The 11 point defects in crystals that contain phosphorus in this table are compared by density of states near the Fermi level, change in volume per atom and distance to the site's neighbours. The calculations used LDA and were run in CP2K.

```
crystal    crystal structure                                           defect  DOS within 0.4 eV of the Fermi level (states/eV per atom)  change in volume (%)  mean distance to neighbours (Å)
VInP2I2                P-6m2                       Cl-doped, cell of 24 atoms                                                       0.49                  −1.8                           2.7593
MoP                  WC type                                            25% S                                                       0.37                  −0.1                           2.4266
MgCuPI                  Pmm2                                           25% Te                                                       0.36                   4.2                           2.6648
GaInSbP                 P3m1                                           25% Sn                                                       0.26                   0.6                           2.6751
Al2InPN2                P3m1                                            25% C                                                       0.18                   0.9                           2.0583
Ga2SbP                   R3m                                           25% Cd                                                       0.17                   2.5                           2.6909
AlGa2Sb2P               P3m1                       Ge-doped, cell of 24 atoms                                                       0.16                  −2.2                           2.4127
In4Sb2AsP                 Cm  12.5% Si, +3% biaxial strain in the (001) plane                                                       0.13                  −1.6                           2.5862
In2SbP                  P3m1                       Hg-doped, cell of 36 atoms                                                       0.11                  −0.5                           2.6644
P                       Cmce                       As-doped, cell of 24 atoms                                                       0.09                   0.9                           2.3555
B4AsPN2                   P1                                            25% C                                                       0.07                   1.2                           1.5254
```

MgCuPI with 25% Te has the largest change in volume per atom in the table (4.2 %). The smallest change in volume per atom is found for Ge-doped AlGa2Sb2P (−2.2 %). In this set of crystals, change in volume per atom and density of states near the Fermi level appear to be unrelated.